## Crystals of three elements: density and volume per atom

The table lists the density and volume per atom of 21 crystals of three elements, which we calculate with r2SCAN in the unnamed plane-wave code.

```
crystal            density (g/cm³)  volume per atom (Å³)
AuPdSn4 (P4/mmm)             8.998                23.936
Ga2CoO4 (spinel)             6.010                10.356
TaCu2W (Heusler)            14.344                14.236
TiPdGe (P-62m)               8.081                15.543
LiAu2Sb2 (I4/mmm)            8.551                25.027
Ti5WC6 (C2/m)                6.766                10.129
Mg3Zn2S5 (I4/mmm)            3.542                17.063
NbBiO4 (P-1)                 7.365                13.749
Zr4Se3S5 (P1)                4.808                21.935
Cs2WCl6 (Fm-3m)              4.011                30.470
CuAu2Sn3 (P-3m1)            10.487                21.471
TaMoSi (Fmmm)               11.099                15.210
HfTi3O8 (C222)               5.168                12.050
VRuSi4 (P4/mmm)              5.025                14.560
Ta3WC2 (P3m1)               15.457                13.442
Ta3NbSe8 (C2/m)              7.823                22.420
Al6As5P (Cm)                 3.495                22.469
Ni2Pt2W (C2/m)              17.135                13.400
PdPtSi (P-62m)              12.663                14.407
Ti2CN (P4/nmm)               5.158                 9.800
Sc6As2S (C2/m)               4.094                20.354
```

The density reaches its maximum for Ni2Pt2W (17.135 g/cm³) and its minimum for Al6As5P (3.495 g/cm³). The density does not follow the volume per atom in any clear way here. The study obtains each density as mean atomic mass over volume per atom, taking the mass in u and the volume in Å³ and converting to g/cm³ with a factor of 1.6605. A volume per atom of 14.560 Å³ for VRuSi4 and 14.407 Å³ for PdPtSi puts the two close together, but the density sets them apart: 5.025 g/cm³ against 12.663 g/cm³. Averaged over the 4 crystals that contain tantalum, the density comes to 12.181 g/cm³, against 7.139 g/cm³ for the rest.